## Survey of maximum zone-centre phonon frequency without LO shift, minimum optical phonon frequency and lattice parameter a in crystals with the half-Heusler structure

This table brings together the maximum zone-centre phonon frequency without LO shift, minimum optical phonon frequency and lattice parameter a of 13 crystals with the half-Heusler structure. The numbers come from calculations with PBEsol in VASP. The column with the mean atomic mass needs no calculation, since it follows from the chemical formula.

```
crystal  mean atomic mass (u)  max. phonon at Γ, no LO shift (cm⁻¹)  min. optical phonon at Γ (cm⁻¹)   a (Å)
CdHF                    44.14                                 559.6                              229  5.2986
NaAgO                   48.95                                 244.4                              116  5.5850
LaOF                    57.97                                 358.5                              236  5.6898
SrHF                    35.88                                 830.5                              222  5.7718
ZnAlPt                  95.81                                 262.5                              178  5.8816
ScPdP                   60.78                                 265.5                              228  5.9272
CeSO                    62.73                                 325.0                              137  6.0158
ScPdAs                  75.43                                 235.2                              183  6.0566
CdPtSi                 111.86                                 191.2                              176  6.0605
ScAuGe                 104.85                                 229.8                              167  6.1954
HfRhSb                 134.39                                 205.2                              163  6.2215
CdCuSb                  99.24                                 153.5                              110  6.2684
ScPdSb                  91.05                                 218.8                              173  6.2938
```

The largest lattice parameter a belongs to ScPdSb and the smallest lattice parameter a to CdHF, with 6.2938 Å and 5.2986 Å respectively. Sorting the table by maximum zone-centre phonon frequency without LO shift shows that the lattice parameter a mostly goes the other way, so a higher maximum zone-centre phonon frequency without LO shift tends to go with a smaller lattice parameter a. Compare CeSO with NaAgO: the maximum zone-centre phonon frequency without LO shift is higher for CeSO (325.0 cm⁻¹ against 244.4 cm⁻¹), while the lattice parameter a is larger (6.0158 Å against 5.5850 Å). We also see an exception in ScPdSb compared with CdPtSi. At 218.8 cm⁻¹, ScPdSb has a higher maximum zone-centre phonon frequency without LO shift than CdPtSi (191.2 cm⁻¹), but a larger lattice parameter a (6.2938 Å against 6.0605 Å). In the series ScPdP 5.9272 Å, ScPdAs 6.0566 Å, ScPdSb 6.2938 Å, only one element changes, moving down its group, and the lattice parameter a rises at every step.